I ran PBE calculations in Quantum ESPRESSO for 11 point defects in crystals that contain rhodium, and the table collects the resulting outward shift of the neighbours and density of states near the Fermi level.

```
crystal      crystal structure                                                                  defect  mean outward shift of neighbours (Å)  DOS within 0.4 eV of the Fermi level (states/eV per atom)
Pt2Rh                CdI2 type  Rh vacancy, +1.5% biaxial strain in the (0001) plane, cell of 26 atoms                                 -0.05                                                      1.637
RhRu                      R-3m                                            Rh vacancy, cell of 31 atoms                                 -0.02                                                      1.220
HfRh3               Cu3Au type                                            Rh vacancy, cell of 31 atoms                                 -0.01                                                      0.981
AlAgRhRu                 F-43m                                     Al-on-Ru antisite, cell of 32 atoms                                  0.03                                                      0.970
Rh3W                  P6_3/mmc     W vacancy, +1% biaxial strain in the (0001) plane, cell of 23 atoms                                  0.01                                                      0.892
MgRh                 CsCl type                                            Mg vacancy, cell of 31 atoms                                 -0.11                                                      0.808
RhPb2                   I4/mcm                                            Rh vacancy, cell of 23 atoms                                  0.01                                                      0.601
CuRh2S4                 spinel                                             S vacancy, cell of 27 atoms                                  0.17                                                      0.468
Al4CuRh                   I422                                            Cu vacancy, cell of 23 atoms                                 -0.04                                                      0.441
Al2Rh                   P4/mmm                                            Rh vacancy, cell of 23 atoms                                 -0.03                                                      0.403
Al6NiRh2Ru3               Immm                             Ru vacancy (14-fold site), cell of 23 atoms                                 -0.02                                                      0.318
```

The largest outward shift of the neighbours in the table belongs to the S vacancy in CuRh2S4 (0.17 Å), and the smallest to the Mg vacancy in MgRh (-0.11 Å). I could not see any consistent connection between the outward shifts of the neighbours and the densities of states near the Fermi level in this set.